The table lists the density, Poisson's ratio and lattice parameter a of 7 crystals of space group P-43m that contain carbon, calculated with PBE in CP2K.

| crystal | density (g/cm³) | Poisson's ratio | a (Å) |
|---|---|---|---|
| SnC7 | 5.180 | 0.180 | 4.0209 |
| GeC7 | 4.492 | 0.122 | 3.8693 |
| Ge7C | 5.193 | 0.224 | 5.5003 |
| Si4Ge3C | 3.824 | 0.207 | 5.2967 |
| Ge5C3 | 5.535 | 0.183 | 4.9290 |
| SiSn3C4 | 6.010 | 0.198 | 4.9245 |
| Si4GeC3 | 3.563 | 0.200 | 4.6874 |

Where the lattice parameter a is larger, the Poisson's ratio is mostly higher too. Ge5C3 and Si4GeC3 go against this tendency. The lattice parameter a of Ge5C3 is larger (4.9290 Å against 4.6874 Å), yet its Poisson's ratio is lower: 0.183 against 0.200.